Table of minimum direct gaps for crystals of space group P4/mmm

This table holds minimum direct gaps for 10 crystals of space group P4/mmm. The values come from WC calculations run in SIESTA. Structural relaxation was done beforehand, with r2SCAN. The mean atomic mass needs no calculation, since the formula already fixes it.

```
crystal,mean atomic mass (u),minimum direct gap (eV)
Ba2LuTaO6,72.66,0.187
BaTi2PbO6,53.63,1.932
LaLu2YO6,67.38,1.151
KYZr2O6,40.64,2.928
Ba2ZrSnO6,58.06,3.319
BaCaZr2O6,45.59,3.444
Ba2YTaO6,64.05,0.598
BaCaTi2O6,36.91,2.028
KYSn2O6,46.14,2.070
Ba2ScTaO6,59.66,1.181
```

The minimum direct gap ranges from 0.187 eV for Ba2LuTaO6 up to 3.444 eV for BaCaZr2O6. The mean atomic mass and the minimum direct gap tend to move in opposite directions: a higher mean atomic mass usually comes with a smaller minimum direct gap. Compare Ba2ZrSnO6 with BaCaTi2O6. With 58.06 u, Ba2ZrSnO6 has a higher mean atomic mass than BaCaTi2O6 (36.91 u), and still its minimum direct gap of 3.319 eV is larger than that of BaCaTi2O6, which is 2.028 eV. A mean minimum direct gap of 3.230 eV holds for the 3 crystals that contain zirconium, compared with 1.307 eV for the others.